Each row of the table below is one of 11 crystals of four elements. The columns give the formation energy, volume per atom, bulk modulus and Debye temperature, which we calculated with PBEsol in GPAW.

| crystal | structure | formation energy (eV/atom) | volume per atom (Å³) | bulk modulus (GPa) | elastic Debye temperature (K) |
|---|---|---|---|---|---|
| K2Y2SO3 | Pm | -2.55 | 18.258 | 64.1 | 384.7 |
| Lu3YPt4Sb4 | P-43m | -1.19 | 22.540 | 113.2 | 254.2 |
| MgHg2SeS2 | I-4m2 | -0.61 | 25.572 | 55.8 | 180.7 |
| ZnIn2Se2S2 | Cmm2 | -0.61 | 24.841 | 41.5 | 237.7 |
| Zn2CdHgS4 | P3m1 | -0.59 | 22.023 | 67.2 | 245.5 |
| Cd4TeSeS2 | P3m1 | -0.53 | 27.608 | 52.9 | 184.9 |
| Al2InAs2P | I-4m2 | -0.38 | 23.645 | 71.2 | 342.4 |
| WMoSi2Ge2 | P4/mmm | -0.32 | 14.113 | 205.9 | 576.6 |
| ZnCdHgTe3 | Imm2 | -0.31 | 31.954 | 44.8 | 167.9 |
| TaWSi2Ge2 | P4mm | -0.30 | 14.651 | 195.1 | 514.4 |
| Li4Ga4SiGe3 | P-43m | -0.22 | 17.485 | 57.2 | 382.4 |

As a rule, a higher Debye temperature went along with a smaller volume per atom in this table. The rule was a tendency, and it had exceptions. The trend breaks for Al2InAs2P and Zn2CdHgS4. Although the Debye temperature of Al2InAs2P is higher (342.4 K, compared with 245.5 K for Zn2CdHgS4), the volume per atom of Al2InAs2P is larger (23.645 Å³, compared with 22.023 Å³). Of all the crystals, WMoSi2Ge2 had the highest Debye temperature (576.6 K), while ZnCdHgTe3 had the lowest (167.9 K). We split the table into two groups. The 3 crystals that contain germanium had a mean Debye temperature of 491.1 K, and the rest had a mean of 249.8 K.